The table below lists change in volume per atom, maximum gap near the Fermi level and distance to the site's neighbours for 9 chlorine-doped crystals that contain tellurium. These are calculated values, obtained with PBEsol using VASP.

```
crystal    crystal structure                      defect  change in volume (%)  max. gap near the Fermi level (eV)  mean distance to neighbours (Å)
MgTe                wurtzite  Cl-doped, cell of 36 atoms                 −0.71                               1.994                            2.676
Mg3TeSeS                Imm2  Cl-doped, cell of 30 atoms                  1.77                               1.674                            2.678
Mg3Te2S                 P3m1  Cl-doped, cell of 24 atoms                 −1.52                               1.374                            2.674
ZnCdTe2                 P3m1  Cl-doped, cell of 36 atoms                 −0.12                               0.545                            2.743
Zn2TeSe                  R3m  Cl-doped, cell of 28 atoms                  1.81                               0.469                            2.656
Cd4Te3Se                Pmm2  Cl-doped, cell of 32 atoms                  1.41                               0.411                            2.821
Li5GaTeN2             P4/mmm  Cl-doped, cell of 36 atoms                 −1.44                               0.312                            2.862
Cd4TeSeS2               Pmm2  Cl-doped, cell of 32 atoms                  1.08                               0.246                            2.772
PbTe               rock salt  Cl-doped, cell of 32 atoms                 −0.46                               0.221                            3.249
```

On the whole, the distance to the site's neighbours goes down as the maximum gap near the Fermi level goes up: where the maximum gap near the Fermi level is larger, the distance to the site's neighbours is usually smaller. Cl-doped Mg3TeSeS goes against this. Its maximum gap near the Fermi level is larger than that of Cl-doped Zn2TeSe (1.674 eV against 0.469 eV), yet its distance to the site's neighbours is larger (2.678 Å against 2.656 Å). Of all the entries, Cl-doped MgTe comes out with the largest maximum gap near the Fermi level (1.994 eV) and Cl-doped PbTe with the smallest (0.221 eV). Averaged over the 3 entries that contain magnesium, the maximum gap near the Fermi level is 1.681 eV, compared with 0.367 eV for the remaining ones.